**Computed mean nearest-neighbour distance and elastic constant C11: crystals of three elements**

SevenNet calculations with SevenNet-l3i5 give the mean nearest-neighbour distance and elastic constant C11 listed here for 11 crystals of three elements.

```
crystal   structure  mean nearest-neighbour distance (Å)  C11 (GPa)
CeNO4      I4_1/amd                               1.5870     192.29
Sc2AlBi3      P-6m2                               3.0199      56.18
NaAlSi       P4/nmm                               2.7571      59.64
B7SbN6        I-4m2                               1.6273     613.58
SrHfCu10     P6/mmm                               2.5494     152.70
SrCa3O4        R-3m                               2.4555     178.29
MgSc3C        Pm-3m                               2.4855     166.50
Ta4CN3        Pm-3m                               2.2149     595.32
CoNi2Ru       F-43m                               2.4666     192.07
TaNbC2       P4/mmm                               2.2461     513.47
TaIn6Mo      P4/mmm                               2.9394     129.40
```

Elastic constant C11 ranges from 56.18 GPa for Sc2AlBi3 to 613.58 GPa for B7SbN6. The elastic constant C11 and the mean nearest-neighbour distance tend to move in opposite directions: a higher elastic constant C11 mostly comes with a smaller mean nearest-neighbour distance. An exception: Ta4CN3 has a higher elastic constant C11 than CeNO4 (595.32 GPa against 192.29 GPa), while its mean nearest-neighbour distance is larger (2.2149 Å against 1.5870 Å). Mean elastic constant C11: 467.06 GPa for the 3 crystals that contain nitrogen, 181.03 GPa for the rest.